**Crystals of space group Pm-3m that contain selenium and their minimum optical phonon frequency and formation energy**

The table below lists the minimum optical phonon frequency and formation energy of 8 crystals of space group Pm-3m that contain selenium. All values were calculated with PBE in VASP.

```
crystal,min. optical phonon at Γ (cm⁻¹),formation energy (eV/atom)
Ag8SeS3,-31.5,0.00
Y4PSe3,65.4,-1.79
Ba4Se3O,-154.2,-2.01
K8SeS3,64.7,-1.07
Ba3SiSe,-86.0,-0.55
Li8Se3O,-137.3,-1.31
Mg4Se3S,81.4,-1.27
MgZn3Se4,30.4,-0.60
```

There is no discernible relation between the formation energy and the minimum optical phonon frequency in these data. Averaged over the 3 crystals that contain sulfur, the minimum optical phonon frequency is 38.2 cm⁻¹. The remaining crystals average -56.3 cm⁻¹.

Imaginary phonon frequencies appear in the table with a minus sign. A structure with such a mode is not stable in its present form.